## Table of surface energy and mean nearest-neighbour distance for films that contain sulfur

Each row is one of 17 films that contain sulfur. The columns hold surface energy and mean nearest-neighbour distance. The values come from PET-MAD-S 1.6 calculations run in UPET 0.3.1.

| crystal | crystal structure | film | surface energy (J/m²) | mean nearest-neighbour distance (Å) |
|---|---|---|---|---|
| ZnS(110) | zinc blende | 15.2 Å | 0.55 | 2.300 |
| MgZn3S4(11-20) | P3m1 | 9.6 Å | 0.51 | 2.305 |
| TiS2(001) | Fd-3m | 9.8 Å | 0.47 | 2.331 |
| Zn3Se2S(11-20) | P3m1 | 8.0 Å | 0.45 | 2.340 |
| MgZnHgS3(11-20) | P3m1 | 7.9 Å | 0.42 | 2.362 |
| Zn2Hg2SeS3(11-20) | P3m1 | 8.2 Å | 0.27 | 2.374 |
| InCuSeS(11-20) | P3m1 | 8.0 Å | 0.31 | 2.382 |
| Mg2Cd2HgS5(11-20) | R3m | 6.1 Å | 0.53 | 2.438 |
| CdHgS2(100) | Pmn2_1 | 8.3 Å | 0.30 | 2.484 |
| HfSnS4(110) | Imma | 10.3 Å | 0.52 | 2.486 |
| Hg2SeS(110) | Pmc2_1 | 3.7 Å | 0.17 | 2.509 |
| Hf3S4(001) | C2/m | 11.2 Å | 0.57 | 2.532 |
| Nb5Se2S2(001) | C2/m | 13.8 Å | 0.69 | 2.544 |
| NaNbSeS(11-20) | P-6m2 | 6.8 Å | 1.11 | 2.557 |
| SnSeS(110) | Imma | 10.6 Å | 0.35 | 2.571 |
| Pb4SeS3(11-20) | R-3m | 6.3 Å | 0.62 | 2.727 |
| SnPbTeS(010) | Cm | 8.8 Å | 0.19 | 2.748 |

The surface energies and the mean nearest-neighbour distances in this table are not clearly related. The mean nearest-neighbour distance ranges from 2.300 Å for ZnS(110) to 2.748 Å for SnPbTeS(010).